VASP 6.6.1 was used to compute the band gaps of 10 crystals that contain tantalum with PBEsol. The table collects the results. These calculations start from structures that were already relaxed with LDA. The mean atomic mass is not a calculated result. It follows directly from each formula.

```
crystal  structure  band gap (eV)  mean atomic mass (u)
YTaO4         P2/c          4.030                    56
LaTaO4      P2_1/c          3.476                    64
TaAlO4          Pc          3.240                    45
ScTaO4          Pc          3.034                    48
Ta2O5         Pmmn          2.166                    63
TaVSi4          P2          0.000                    57
TaNbC2      P4/mmm          0.000                    74
Hf2Ta3        C2/m          0.000                   180
TaNbC2       P-6m2          0.000                    74
Ta3WC4        C2/c          0.000                    97
```

Sort the crystals by band gap, and the mean atomic mass mostly falls as you go. YTaO4 and TaAlO4 go against the trend. The band gap is 4.030 eV for YTaO4 and 3.240 eV for TaAlO4. But the mean atomic mass is 56 u for YTaO4 and 45 u for TaAlO4, so it is higher for YTaO4.